The electron affinity and minimum direct gap of films with (11-20) faces

The table below lists the electron affinity and minimum direct gap of 14 films with (11-20) faces, as calculated with PBEsol in CP2K 2026.2. Before these calculations, the structures were relaxed with PBE.

| crystal | crystal structure | film | electron affinity (eV) | minimum direct gap (eV) |
|---|---|---|---|---|
| LaLuO3(11-20) | P3m1 | 7.5 Å | 1.28 | 3.05 |
| YAlO3(11-20) | R-3c | 10.6 Å | 2.64 | 3.93 |
| LiCuHBr(11-20) | R3m | 5.6 Å | 2.88 | 2.28 |
| AlN(11-20) | wurtzite | 6.3 Å | 3.26 | 2.70 |
| AlCuTe2(11-20) | R-3m | 8.0 Å | 3.36 | 1.90 |
| HgCdTe2(11-20) | R3m | 4.7 Å | 3.61 | 1.58 |
| ScAlGaN3(11-20) | P3m1 | 6.1 Å | 3.61 | 0.82 |
| Ge3Sn(11-20) | R3m | 6.4 Å, H-capped | 3.74 | 1.20 |
| Al3GaPN3(11-20) | P3m1 | 4.9 Å | 3.81 | 1.63 |
| AlIn4P5(11-20) | R3m | 4.1 Å | 3.86 | 2.05 |
| AlAgO2(11-20) | R-3m | 4.4 Å | 4.06 | 1.41 |
| GePb3C2(11-20) | P3m1 | 4.0 Å | 4.15 | 0.65 |
| InBP2(11-20) | P3m1 | 3.7 Å | 4.56 | 0.86 |
| ZnGeN2(11-20) | R3m | 8.1 Å | 5.16 | 0.42 |

Looking down the column for electron affinity, we find the largest value for ZnGeN2(11-20) (5.16 eV) and the smallest for LaLuO3(11-20) (1.28 eV). By and large, the minimum direct gap falls as the electron affinity rises in this table, so that a larger electron affinity usually means a smaller minimum direct gap.

Not every pair fits, however. For AlIn4P5(11-20) and ScAlGaN3(11-20) the electron affinity is 3.86 eV and 3.61 eV, and the minimum direct gap is 2.05 eV and 0.82 eV, so the larger electron affinity here goes with the larger minimum direct gap. If we separate the 3 crystals that contain oxygen from the rest, we find a mean electron affinity of 2.66 eV for them and of 3.82 eV for the others.